**The elastic constant C12, density of states near the Fermi level and elastic constant C11 of crystals that contain nickel**

Calculations with SIESTA 5.4.2 at the vdW-DF-C09 level furnish the elastic constant C12, density of states near the Fermi level and elastic constant C11 of the 6 crystals that contain nickel collected in the following table.

<table>
<tr><th>crystal</th><th>structure</th><th>C12 (GPa)</th><th>DOS within 0.2 eV of the Fermi level (states/eV per atom)</th><th>C11 (GPa)</th></tr>
<tr><td>Ni3Pt</td><td>Cu3Au type</td><td>200.0</td><td>1.637</td><td>320</td></tr>
<tr><td>Ni2CN</td><td>P4/mmm</td><td>277.6</td><td>0.784</td><td>403</td></tr>
<tr><td>FeNi3</td><td>Cu3Au type</td><td>183.0</td><td>0.745</td><td>302</td></tr>
<tr><td>NiRuBi2</td><td>P-3m1</td><td>90.7</td><td>0.701</td><td>149</td></tr>
<tr><td>NiAuBi2</td><td>P-3m1</td><td>80.0</td><td>0.483</td><td>126</td></tr>
<tr><td>ZnNiBi2</td><td>P-3m1</td><td>64.0</td><td>0.420</td><td>124</td></tr>
</table>

On the whole, crystals with a higher elastic constant C12 also have a higher density of states near the Fermi level, though the tendency is not without exceptions. The tendency does not hold for Ni2CN and Ni3Pt. Although the elastic constant C12 of Ni2CN is higher (277.6 GPa as against 200.0 GPa), its density of states near the Fermi level of 0.784 states/eV per atom is lower than the 1.637 states/eV per atom of Ni3Pt. For the other crystals the mean density of states near the Fermi level is 1.055 states/eV per atom, while for the 3 that contain bismuth it is 0.535 states/eV per atom. No crystal in the table exceeds Ni3Pt in density of states near the Fermi level (1.637 states/eV per atom), and none falls below ZnNiBi2 (0.420 states/eV per atom).